Table of electron affinity and band gap for films that contain magnesium

We calculated the electron affinity and band gap of 7 films that contain magnesium with HSE06. The runs were done in the unnamed plane-wave code. The table shows the results. The structures come from an earlier relaxation with r2SCAN.

| crystal | crystal structure | film | electron affinity (eV) | band gap (eV) |
|---|---|---|---|---|
| Mg2Ge(110) | antifluorite | 6.7 Å | 4.0 | 0.2 |
| MgGa2SiN4(100) | I-42m | 4.5 Å | 5.9 | 0.3 |
| Mg4NiO5(100) | C2/m | 12.8 Å | 3.6 | 0.5 |
| MgMoN2(11-20) | P6_3/mmc | 4.3 Å | 3.7 | 0.5 |
| MgZn2N2(11-20) | P-3m1 | 9.9 Å | 3.4 | 1.5 |
| MgZn2Cd2Te5(11-20) | R3m | 8.9 Å | 3.3 | 2.6 |
| Li2MgZrO4(100) | I-4m2 | 10.5 Å | 1.5 | 4.7 |

The electron affinity and the band gap tend to move in opposite directions. A larger electron affinity mostly goes with a smaller band gap. Compare MgGa2SiN4(100) and Mg2Ge(110). MgGa2SiN4(100) has a larger electron affinity, 5.9 eV against 4.0 eV. Yet its band gap is larger, 0.3 eV against 0.2 eV.